Calculated minimum direct gap and surface energy for films that contain oxygen

For 7 films that contain oxygen, minimum direct gap and surface energy were calculated with HSE06 in the unnamed code and are given in the table.

```
crystal	crystal structure	film	minimum direct gap (eV)	surface energy (J/m²)
SrSnO3(001)	Pnma	5.7 Å	3.539	1.1
RbReO4(001)	I4_1/a	13.0 Å	5.965	0.1
SnO2(101)	rutile	8.0 Å	2.280	1.6
Li3AlGa2O6(010)	Cm	9.2 Å	3.572	0.8
GaHO2(010)	Pnma	5.9 Å	4.761	1.0
Mg2ZnCdO4(11-20)	P3m1	5.0 Å	3.118	1.1
ThZrTiO6(010)	Cm	3.9 Å	5.445	0.8
```

A tendency showed between surface energy and minimum direct gap: as one rose, the other mostly fell. Against this tendency, GaHO2(010) had a higher surface energy than Li3AlGa2O6(010) (1.0 J/m² and 0.8 J/m²) but a larger minimum direct gap (4.761 eV and 3.572 eV).